# Calculated mean nearest-neighbour distance, minimum direct gap and surface energy for films with (100) faces that contain silicon

The table below lists the mean nearest-neighbour distance, minimum direct gap and surface energy of 10 films with (100) faces that contain silicon, all calculated with PBE in VASP.

| crystal | crystal structure | film | mean nearest-neighbour distance (Å) | minimum direct gap (eV) | surface energy (J/m²) |
|---|---|---|---|---|---|
| SiO2(100) | rutile | 16.9 Å | 1.7598 | 4.547 | 0.981 |
| MgSiO3(100) | C2/m | 18.8 Å | 1.7166 | 4.531 | 0.125 |
| HfSiO4(100) | I-4m2 | 3.7 Å | 1.7733 | 4.083 | 0.672 |
| Si2CN4(100) | Aea2 | 13.8 Å | 1.4903 | 3.762 | 1.210 |
| LaTaSi2O8(100) | I-4m2 | 10.4 Å | 1.7405 | 2.992 | 0.388 |
| SnSiO4(100) | P-42_1m | 4.5 Å | 1.7020 | 2.552 | 0.254 |
| SiGeO4(100) | Cmmm | 15.3 Å | 1.7962 | 2.489 | 1.025 |
| MgSiN2(100) | Pna2_1 | 8.0 Å | 1.7725 | 2.185 | 1.836 |
| Y2Si3N4O3(100) | P-42_1m | 7.6 Å | 1.7385 | 1.435 | 2.365 |
| CeFeSi(100) | P4/nmm | 4.0 Å | 2.1909 | 0.194 | 1.289 |

The surface energy ranged from 0.125 J/m² for MgSiO3(100) to 2.365 J/m² for Y2Si3N4O3(100), so these two crystals had the lowest and the highest surface energy in the set. The minimum direct gap and the surface energy mostly ran in opposite directions: crystals with a larger minimum direct gap generally showed a lower surface energy. Against this tendency, SiO2(100) had a larger minimum direct gap than SnSiO4(100) (4.547 eV against 2.552 eV) but a surface energy that was higher (0.981 J/m² against 0.254 J/m²). Among the crystals in the table, 3 contain nitrogen. Their mean surface energy came to 1.804 J/m², while the remaining crystals averaged 0.676 J/m².